Tin interstitials and their maximum gap near the Fermi level and defect formation energy

In this section we compare 6 tin interstitials. With r2SCAN in the unnamed code, we calculate their maximum gap near the Fermi level and defect formation energy, which the table lists.

| crystal | crystal structure | defect | max. gap near the Fermi level (eV) | defect formation energy (eV) |
|---|---|---|---|---|
| SnO2 | P4_2/nmc | Sn interstitial, cell of 25 atoms | 0.8 | 10.12 |
| SnC | P6_3mc | Sn interstitial, cell of 37 atoms | 0.6 | 8.24 |
| Si3Ge2SnN8 | Pm | Sn interstitial, cell of 43 atoms | 2.0 | 4.35 |
| Si3GeSn2N8 | Pm | Sn interstitial, cell of 29 atoms | 1.2 | 3.70 |
| MgSnO2 | P2_1/m | Sn interstitial, cell of 33 atoms | 0.6 | 2.81 |
| Cd6SnO8 | Fm-3m | Sn interstitial, cell of 31 atoms | 0.8 | 2.13 |

The defect formation energy does not follow the maximum gap near the Fermi level in any clear way here. Of all the crystals here, the Sn interstitial in SnO2 shows the highest defect formation energy, at 10.12 eV, while the Sn interstitial in Cd6SnO8 shows the lowest defect formation energy, at 2.13 eV.

The defects are neutral, and their energies are for atoms exchanged with the pure elements.